Calculated density of states near the Fermi level and maximum shift of a host atom are given for 11 point defects in crystals that contain boron, using r2SCAN as implemented in VASP.

```
crystal	crystal structure	defect	DOS within 0.4 eV of the Fermi level (states/eV per atom)	max. shift of a host atom (Å)
ZrB2	P6/mmm	Zr vacancy, cell of 23 atoms	0.2	0.02
CrB	Cmcm	Cr-on-B antisite, cell of 24 atoms	0.6	0.14
GaB2As3	P3m1	F interstitial, cell of 37 atoms	0.1	0.08
LaAl2Ru2B	P4/mmm	Ru-on-Al antisite, cell of 24 atoms	0.5	0.10
AlBSb2	R3m	Sb vacancy (next to 3 Al and 1 B), cell of 27 atoms	0.2	0.62
HfB2	P6/mmm	B vacancy, cell of 23 atoms	0.2	0.04
WB2	P6_3/mmc	B vacancy (site 2 of 3), cell of 47 atoms	0.3	0.05
Sc2BC2	I4/mmm	C vacancy, cell of 24 atoms	0.4	0.23
LaB6	Pm-3m	La interstitial, cell of 29 atoms	0.2	0.61
YSc3B8	P6/mmm	B vacancy (site 2 of 2), cell of 23 atoms	0.3	0.29
RuB2	Pmmn	B interstitial, cell of 25 atoms	0.3	0.14
```

The largest maximum shift of a host atom in the table belongs to the Sb vacancy in AlBSb2 (0.62 Å), the smallest to the Zr vacancy in ZrB2 (0.02 Å). In this set, density of states near the Fermi level and maximum shift of a host atom appear unrelated.